## Calculated refractive index, minimum optical phonon frequency, maximum zone-centre phonon frequency without LO shift and mean nearest-neighbour distance of crystals of three elements

In the following table, 6 crystals of three elements are compared by their refractive index, minimum optical phonon frequency, maximum zone-centre phonon frequency without LO shift and mean nearest-neighbour distance, as calculated with PBE in VASP.

| crystal | structure | long-wavelength refractive index | min. optical phonon at Γ (cm⁻¹) | max. phonon at Γ, no LO shift (cm⁻¹) | mean nearest-neighbour distance (Å) |
|---|---|---|---|---|---|
| CsLuS2 | R-3m | 2.25 | 53 | 270 | 2.921 |
| LiTaO3 | P4/mbm | 2.32 | -208 | 876 | 2.067 |
| KTaO3 | Cmcm | 1.65 | -71 | 875 | 2.044 |
| CaCrO4 | I4_1/amd | 1.88 | 76 | 913 | 1.785 |
| Ti2GeO6 | C222 | 1.80 | -34 | 968 | 1.784 |
| SrCN2 | R-3m | 1.77 | 189 | 2022 | 1.592 |

At 2.921 Å, CsLuS2 has the largest mean nearest-neighbour distance in the table, and SrCN2, at 1.592 Å, has the smallest. Across the table, the maximum zone-centre phonon frequency without LO shift is usually lower where the mean nearest-neighbour distance is larger. Compared with KTaO3, LiTaO3 has a larger mean nearest-neighbour distance (2.067 Å versus 2.044 Å) but a higher maximum zone-centre phonon frequency without LO shift (876 cm⁻¹ versus 875 cm⁻¹), contrary to the general pattern. Negative entries in the phonon frequency table represent imaginary frequencies. Such frequencies show that the structure is unstable in the form given.